Please find below the volume per atom and formation energy of 9 crystals that contain neodymium, which I calculated with PBE in VASP. The mean atomic mass in the table is not a result of the calculations. It follows directly from the formula. Volumes obtained with PBE tend to be slightly larger than measured ones, which makes the densities slightly too low. Whether each of these crystals can be made is not something these calculations reveal, and a number of them exist only on paper.

```
crystal       structure  mean atomic mass (u)  volume per atom (Å³)  formation energy (eV/atom)
Na2NdCrSb2         C2/m                 80.96                 30.29                       -0.30
Nd3CoGe2           Pnma                106.15                 24.43                       -0.66
Nd2Ni3Ge2          Pmma                 87.12                 18.47                       -0.60
NdMnAl9        P6_3/mmc                 40.18                 17.81                       -0.20
Li2NdMn3         P6/mmm                 53.82                 17.71                        0.29
Nd6Al7Ni16        Fm-3m                 68.74                 15.77                       -0.47
NdYV8B2          P6/mmm                 55.19                 15.38                        0.04
NdCo9Si4         I4/mcm                 56.21                 12.25                       -0.48
Nd2FeCo17Si8       Fmmm                 56.10                 12.24                       -0.47
```

In the table, Li2NdMn3 has the highest formation energy and Nd3CoGe2 the lowest formation energy, with values of 0.29 eV/atom and -0.66 eV/atom respectively. There is a general tendency for the mean atomic mass to be lower where the formation energy is higher. This does not hold for Na2NdCrSb2 and NdCo9Si4. The formation energy of Na2NdCrSb2 is higher, at -0.30 eV/atom against -0.48 eV/atom, but its mean atomic mass is higher, at 80.96 u against 56.21 u. The 3 crystals that contain cobalt have a mean formation energy of -0.54 eV/atom, the others one of -0.21 eV/atom.